Crystals that contain zirconium: shear modulus, Poisson's ratio and elastic constant C13

This table records the shear modulus, Poisson's ratio and elastic constant C13 obtained for 16 crystals that contain zirconium. All values were calculated with PET-OMat-S in UPET.

| crystal | shear modulus (GPa) | Poisson's ratio | C13 (GPa) |
|---|---|---|---|
| Zr2Hf3N5 (R-3m) | 133.07 | 0.2707 | 175.64 |
| ZrNb5CN5 (P3m1) | 155.03 | 0.2777 | 172.32 |
| ZrHfVN3 (P3m1) | 131.60 | 0.2620 | 165.31 |
| ZrTi3NbN5 (I4mm) | 136.26 | 0.2819 | 156.25 |
| ZrTiN2 (P4/mmm) | 134.68 | 0.2753 | 133.09 |
| ZrHfN2 (P4/mmm) | 131.67 | 0.2736 | 118.65 |
| ZrN (NiAs type) | 138.86 | 0.2491 | 113.74 |
| ZrCrSiC (R3m) | 41.85 | 0.3690 | 109.63 |
| ZrNiSi2 (P4/mmm) | 55.10 | 0.3138 | 92.33 |
| Zr6GaTe2 (P-62m) | 46.65 | 0.3110 | 77.34 |
| ZrAgGe2 (P4/nmm) | 48.57 | 0.2848 | 66.35 |
| SrZrN2 (R-3m) | 102.81 | 0.2135 | 62.96 |
| Zr2HfWO8 (P-4m2) | 94.17 | 0.2836 | 62.16 |
| Zr5Al2C3 (R-3m) | 92.57 | 0.2121 | 59.33 |
| KLiZrN2 (P-4m2) | 23.78 | 0.3138 | 21.37 |
| BaSc2Zr (P-6m2) | 11.39 | 0.3603 | 17.33 |

A higher shear modulus generally went together with a higher elastic constant C13. Against this tendency, the elastic constant C13 of Zr2HfWO8 (62.16 GPa) was lower than that of ZrCrSiC (109.63 GPa), even though its shear modulus was higher (94.17 GPa against 41.85 GPa). ZrN also departed from the tendency when compared with ZrHfVN3. Its shear modulus was higher (138.86 GPa against 131.60 GPa), but its elastic constant C13 was lower (113.74 GPa against 165.31 GPa). At 175.64 GPa, Zr2Hf3N5 showed the highest elastic constant C13 of the table. BaSc2Zr showed the lowest elastic constant C13, at 17.33 GPa. Averaged over the 9 crystals that contain nitrogen, the elastic constant C13 was 124.37 GPa. For the remaining crystals the mean was 69.21 GPa.